We ran r2SCAN+SOC calculations in the unnamed plane-wave code on 11 films with (101) faces, and the table shows the resulting work function and density of states near the Fermi level. The crystal structures used here had been relaxed beforehand with r2SCAN.

| crystal | crystal structure | film | work function (eV) | DOS within 0.2 eV of the Fermi level (states/eV per atom) |
|---|---|---|---|---|
| Ni4Mo(101) | I4/m | 6.0 Å | 4.79 | 1.236 |
| Th3Si2(101) | P4/mbm | 3.6 Å | 3.10 | 1.207 |
| Zr2Rh(101) | I4/mcm | 6.3 Å | 3.81 | 1.206 |
| Th2Al(101) | I4/mcm | 11.2 Å | 3.16 | 1.185 |
| TiNb2Mo3(101) | P4/mmm | 12.0 Å | 3.63 | 1.033 |
| Ti2Pd(101) | I4/mmm | 8.8 Å | 3.25 | 1.006 |
| Nb8Au(101) | I4/mmm | 12.7 Å | 3.63 | 0.962 |
| Sc2Sb(101) | P4/nmm | 7.3 Å | 2.48 | 0.947 |
| Nb8Ru(101) | I4/mmm | 12.3 Å | 3.62 | 0.917 |
| WMo8(101) | I4/mmm | 8.9 Å | 3.84 | 0.814 |
| TaMoN(101) | P4/nmm | 5.7 Å | 4.55 | 0.685 |

Ni4Mo(101) shows the highest density of states near the Fermi level in this set, 1.236 states/eV per atom, and TaMoN(101) the lowest, 0.685 states/eV per atom. The density of states near the Fermi level does not follow the work function in any recognisable pattern across this set. Zr2Rh(101) and WMo8(101) match closely in work function (3.81 eV versus 3.84 eV) but are well apart in density of states near the Fermi level, where Zr2Rh(101) has 1.206 states/eV per atom and WMo8(101) has 0.814 states/eV per atom.